The 13 crystals of space group P-4m2 that contain tellurium considered here were each calculated with PET-OMat-S, using UPET 0.3.1, and their elastic constant C12, maximum zone-centre phonon frequency without LO shift, elastic constant C33 and transverse speed of sound are collected in the table.

| crystal | C12 (GPa) | max. phonon at Γ, no LO shift (cm⁻¹) | C33 (GPa) | transverse speed of sound (km/s) |
|---|---|---|---|---|
| HgCdTe2 | 16.2 | 132.55 | 43.43 | 1.45 |
| Cd2TeSe | 21.9 | 153.38 | 50.17 | 1.62 |
| HgZnTe2 | 16.9 | 158.65 | 50.20 | 1.62 |
| Zn2TeSe | 19.5 | 181.13 | 66.21 | 2.10 |
| Hg2TeS | 22.5 | 193.70 | 50.10 | 1.34 |
| In3AgAs2Te2 | 21.8 | 198.40 | 57.21 | 1.82 |
| Zn2TeS | 20.0 | 247.39 | 74.17 | 2.29 |
| Li2VTe2 | 18.9 | 326.77 | 33.82 | 1.50 |
| AlAgTe2 | 22.6 | 327.74 | 58.93 | 1.75 |
| Li2CrTe2 | 12.4 | 333.96 | 31.76 | 1.29 |
| Li2FeTe2 | 10.4 | 340.39 | 35.55 | 1.67 |
| Al3CuAs2Te2 | 26.6 | 364.05 | 86.39 | 2.63 |
| Li12MoTeN8 | 39.9 | 841.79 | 149.62 | 4.69 |

The transverse speed of sound ranges from 1.29 km/s for Li2CrTe2 to 4.69 km/s for Li12MoTeN8. For most pairs of crystals in the table, the one with the higher elastic constant C33 also has the higher transverse speed of sound. Hg2TeS and Li2VTe2 go against this tendency. Hg2TeS has the higher elastic constant C33 of the two (50.10 GPa against 33.82 GPa). Yet its transverse speed of sound is lower: 1.34 km/s against 1.50 km/s.